Listed are 16 films with (11-20) faces with their ionisation energy and electron affinity, as calculated by PBEsol in CP2K 2026.2. Relaxation of the structures had been carried out beforehand with PBE.

```
crystal	crystal structure	film	ionisation energy (eV)	electron affinity (eV)
LaLuO3(11-20)	P3m1	3.8 Å	4.499	1.6
LiCuHBr(11-20)	R3m	3.8 Å	5.330	2.5
YAlO3(11-20)	R-3c	10.6 Å	6.559	2.6
AlN(11-20)	wurtzite	11.0 Å	5.913	3.0
MgPbSeS(11-20)	R3m	8.1 Å	5.151	3.3
ScAlGaN3(11-20)	P3m1	9.2 Å	4.480	3.4
La2AgIrSb2(11-20)	R3m	9.5 Å	3.682	3.4
Li2ZnSi3(11-20)	P3m1	4.1 Å	3.879	3.8
Ge3Sn(11-20)	R3m	8.5 Å, H-capped	4.458	3.8
CaV2As2(11-20)	P-3m1	3.9 Å	4.180	4.1
Al2TeC(11-20)	R3m	5.5 Å	4.361	4.2
AlIn4Sb3N2(11-20)	R3m	8.3 Å	4.482	4.3
PbAs2O6(11-20)	P-31m	7.5 Å	7.214	4.4
AlIn4P5(11-20)	R3m	6.2 Å	5.513	4.8
ZnGeN2(11-20)	R3m	4.8 Å	5.630	5.1
LiBiO3(11-20)	R-3c	10.9 Å	7.517	7.5
```

The highest ionisation energy in the table is found for LiBiO3(11-20) (7.517 eV), the lowest for La2AgIrSb2(11-20) (3.682 eV). The electron affinity and the ionisation energy do not appear to be related in any clear way here.